# Crystals of four elements: mean nearest-neighbour distance, Young's modulus, bulk modulus and density

This page collects the calculated mean nearest-neighbour distance, Young's modulus, bulk modulus and density of 11 crystals of four elements, obtained with PET-OMat-S in UPET.

| crystal | mean nearest-neighbour distance (Å) | Young's modulus (GPa) | bulk modulus (GPa) | density (g/cm³) |
|---|---|---|---|---|
| HfV2WN4 (P3m1) | 2.131 | 518.6 | 307.65 | 10.9 |
| Nb2VCN2 (Amm2) | 2.174 | 497.9 | 304.32 | 7.3 |
| Nb3CrC2N2 (Cm) | 2.146 | 405.9 | 293.24 | 7.4 |
| VGaPb2O6 (P4/mmm) | 2.075 | 196.1 | 152.50 | 8.6 |
| MgZrInNi2 (Cmmm) | 2.620 | 109.7 | 98.62 | 6.8 |
| Ga4InSb4As (R3m) | 2.675 | 62.7 | 43.09 | 5.3 |
| Sn3PbSe3S (P4/mmm) | 3.023 | 58.8 | 46.15 | 6.2 |
| NiPdTe2Se2 (P2) | 2.509 | 57.9 | 50.27 | 7.3 |
| MgZnC2N4 (I2_12_12_1) | 1.432 | 51.2 | 63.77 | 2.5 |
| Zn2AuIrGe2 (R3m) | 2.560 | 47.8 | 95.46 | 10.0 |
| Ge2SnTe2Se (P3m1) | 2.851 | 43.3 | 29.50 | 5.8 |

At 3.023 Å, the mean nearest-neighbour distance of Sn3PbSe3S is the largest in the table. At 1.432 Å, that of MgZnC2N4 is the smallest. Crystals with a higher bulk modulus mostly have a smaller mean nearest-neighbour distance. Not all crystals follow this. Nb2VCN2 has a higher bulk modulus than MgZnC2N4 (304.32 GPa against 63.77 GPa) but a larger mean nearest-neighbour distance (2.174 Å against 1.432 Å).